Films with (001) faces that contain nickel: surface energy, maximum atomic spin moment and work function

The table below lists the surface energy, maximum atomic spin moment and work function of 10 films with (001) faces that contain nickel, calculated with PBE in VASP.

| crystal | crystal structure | film | surface energy (J/m²) | max. spin moment of an atom (μB) | work function (eV) |
|---|---|---|---|---|---|
| Ni2Cu3(001) | Immm | 6.3 Å | 2.3 | 0.3 | 4.539 |
| Ni(001) | fcc | 19.3 Å | 2.2 | 0.7 | 4.909 |
| NiPd(001) | Pmmn | 5.4 Å | 1.6 | 0.9 | 4.685 |
| FeNi2(001) | I4/mmm | 15.9 Å | 2.1 | 2.7 | 4.519 |
| Fe3Ni4(001) | C2/m | 5.8 Å | 2.1 | 2.7 | 4.587 |
| Fe2Ni3(001) | Immm | 12.6 Å | 2.3 | 2.7 | 4.455 |
| Fe3Ni2(001) | C2/m | 11.0 Å | 2.3 | 2.7 | 4.591 |
| Fe4Ni(001) | I4/mmm | 7.1 Å | 2.5 | 2.9 | 3.812 |
| Fe2CoNi(001) | Cmcm | 4.1 Å | 2.0 | 2.9 | 4.729 |
| Fe2NiPt3(001) | P2/m | 19.8 Å | 1.8 | 3.1 | 5.126 |

On the whole, the work function runs against the surface energy: where the surface energy is higher, the work function is usually smaller. Compare Fe3Ni2(001) with FeNi2(001). The surface energy is 2.3 J/m² for Fe3Ni2(001) and 2.1 J/m² for FeNi2(001), so it is higher for Fe3Ni2(001), yet the work function of Fe3Ni2(001), 4.591 eV, is larger than the 4.519 eV of FeNi2(001).